## Calculated density and volume per atom of crystals that contain titanium

For 11 crystals that contain titanium, density and volume per atom were calculated with MACE at the MACE-MPA-0 level, and the results are collected below. Unlike the other columns, the mean atomic mass comes from the formula and not from the calculations.

```json
[
  {"crystal": "TiNbO4", "structure": "Imm2", "mean atomic mass (u)": 34.1, "density (g/cm³)": 3.021, "volume per atom (Å³)": 18.8},
  {"crystal": "RbTiCuP2", "structure": "P-4m2", "mean atomic mass (u)": 51.8, "density (g/cm³)": 3.321, "volume per atom (Å³)": 25.9},
  {"crystal": "ScTiN2", "structure": "P4/mmm", "mean atomic mass (u)": 30.2, "density (g/cm³)": 4.784, "volume per atom (Å³)": 10.5},
  {"crystal": "Ti2N", "structure": "CdI2 type", "mean atomic mass (u)": 36.6, "density (g/cm³)": 4.894, "volume per atom (Å³)": 12.4},
  {"crystal": "Ba2SrTi3O9", "structure": "Amm2", "mean atomic mass (u)": 43.3, "density (g/cm³)": 5.496, "volume per atom (Å³)": 13.1},
  {"crystal": "ZrHfTi2Se8", "structure": "Pmm2", "mean atomic mass (u)": 83.1, "density (g/cm³)": 6.289, "volume per atom (Å³)": 21.9},
  {"crystal": "Ti3CrMo2N6", "structure": "P-6", "mean atomic mass (u)": 39.3, "density (g/cm³)": 6.377, "volume per atom (Å³)": 10.2},
  {"crystal": "Hf2TiSiO8", "structure": "Pm", "mean atomic mass (u)": 46.7, "density (g/cm³)": 6.771, "volume per atom (Å³)": 11.5},
  {"crystal": "La2TiBiO6", "structure": "P4/mmm", "mean atomic mass (u)": 63.1, "density (g/cm³)": 6.975, "volume per atom (Å³)": 15.0},
  {"crystal": "TiAl5AgW2", "structure": "Fmm2", "mean atomic mass (u)": 73.1, "density (g/cm³)": 7.843, "volume per atom (Å³)": 15.5},
  {"crystal": "TiTaCo2", "structure": "P4/mmm", "mean atomic mass (u)": 86.7, "density (g/cm³)": 10.388, "volume per atom (Å³)": 13.9}
]
```

Among these crystals, TiTaCo2 has the highest density (10.388 g/cm³) and TiNbO4 the lowest (3.021 g/cm³). Crystals with a higher mean atomic mass mostly have a higher density as well, though not in every case.

For RbTiCuP2 and Ti3CrMo2N6, things go the other way: RbTiCuP2 leads in mean atomic mass with 51.8 u against 39.3 u, but its density is lower, at 3.321 g/cm³ compared with 6.377 g/cm³. The lower density of RbTiCuP2 compared with Ti3CrMo2N6 comes from the volume per atom, 25.9 Å³ against 10.2 Å³. That outweighs the heavier atoms of RbTiCuP2, since density is mean atomic mass divided by volume per atom.